**Crystals of four elements: computed degree of spin polarisation near the Fermi level, density of states near the Fermi level and maximum atomic spin moment**

For 16 crystals of four elements, the degree of spin polarisation near the Fermi level, density of states near the Fermi level and maximum atomic spin moment were calculated with PBE using GPAW. The values are given below. Geometries were taken from a previous relaxation with PBEsol.

| crystal | structure | degree of spin polarisation (%) | DOS within 0.2 eV of the Fermi level (states/eV per atom) | max. spin moment of an atom (μB) |
|---|---|---|---|---|
| Co3IrSi3Ge | Pm | 22.5 | 0.4 | 0.324 |
| TiAl3CoW | Amm2 | 24.1 | 0.6 | 0.453 |
| La2GaRuO6 | P4/mmm | 25.3 | 0.3 | 0.497 |
| Co2Ru2Si3Ge | Pm | 1.4 | 0.6 | 0.510 |
| Al5Cu2IrRu | Pmm2 | 21.4 | 0.7 | 0.567 |
| Al5Ag2IrRu | Pmm2 | 23.6 | 0.7 | 0.678 |
| Na2Mn2CS | P4mm | 21.6 | 0.6 | 1.105 |
| CrW3CN3 | Pm | 15.2 | 0.5 | 1.144 |
| SrCaRu2O6 | I-42m | 29.5 | 0.5 | 1.205 |
| Sr2RuSnO6 | I4/m | 99.9 | 0.5 | 1.391 |
| FeWMoB2 | Cmmm | 33.2 | 0.5 | 1.543 |
| FeCoNi2B2 | Fmm2 | 36.0 | 0.9 | 1.834 |
| MnCo2NiB2 | Cm | 24.6 | 1.0 | 1.852 |
| FeCo2NiB2 | Fmm2 | 48.4 | 1.0 | 1.917 |
| ScFe2BiO6 | P4/mmm | 72.9 | 0.6 | 2.284 |
| FeCoNiPt | Pmm2 | 60.7 | 1.0 | 2.751 |

The largest maximum atomic spin moment in the table is found for FeCoNiPt (2.751 μB), and the smallest maximum atomic spin moment for Co3IrSi3Ge (0.324 μB). A larger maximum atomic spin moment mostly goes together with a higher degree of spin polarisation near the Fermi level in this table. A counterexample is given by CrW3CN3 and TiAl3CoW. Although CrW3CN3 has the larger maximum atomic spin moment (1.144 μB against 0.453 μB), a lower degree of spin polarisation near the Fermi level is obtained for it (15.2 % against 24.1 %). Likewise, for Na2Mn2CS and La2GaRuO6 the maximum atomic spin moment is larger for Na2Mn2CS (1.105 μB against 0.497 μB), while the degree of spin polarisation near the Fermi level of Na2Mn2CS is lower (21.6 % against 25.3 %). Of the crystals listed, 5 contain iron. Their mean maximum atomic spin moment is 2.066 μB, against 0.884 μB for the remainder.